Table of volumes per atom: crystals that contain oxygen

This table covers 16 crystals that contain oxygen. Their volumes per atom come from SevenNet-l3i5 calculations run in SevenNet. Of the quantities shown, the mean atomic mass is the one set by the formula alone.

```
crystal             mean atomic mass (u)  volume per atom (Å³)
ZrSiO4 (P2_12_12)                     31                  10.4
ZrHfSi2O8 (Cmmm)                      38                  10.5
Ti3VO8 (Immm)                         27                  10.6
Hf2SnO6 (P-3m1)                       64                  11.1
NaLiTi4O8 (F-43m)                     25                  11.4
LuNbSiGeO8 (I-4m2)                    41                  11.6
Na4IrRuO6 (C2)                        40                  11.7
ZnGeO2 (Cmc2_1)                       43                  12.2
AgSbO3 (R-3c)                         56                  12.4
NaTaO3 (Amm2)                         50                  12.7
Sr2TaRuO6 (C2/m)                      55                  13.0
Cu2O (Pn-3m)                          48                  13.1
ZrTiPb2O6 (I4mm)                      65                  14.2
In2CdSnO6 (P-6m2)                     56                  14.3
Sr2TiPbO6 (Amm2)                      53                  14.4
Sr3Cu2PbO6 (Cm)                       58                  15.1
```

Of all entries, Sr3Cu2PbO6 reaches the largest volume per atom (15.1 Å³) and ZrSiO4 the smallest (10.4 Å³). In most pairs, the crystal with the larger volume per atom also has the higher mean atomic mass. Compare Cu2O with Hf2SnO6: the volume per atom is 13.1 Å³ against 11.1 Å³, while the mean atomic mass is 48 u against 64 u, so Cu2O has the lower mean atomic mass despite the larger volume per atom. Averaged over the 3 crystals that contain lead, the volume per atom is 14.6 Å³, against 11.9 Å³ for the rest.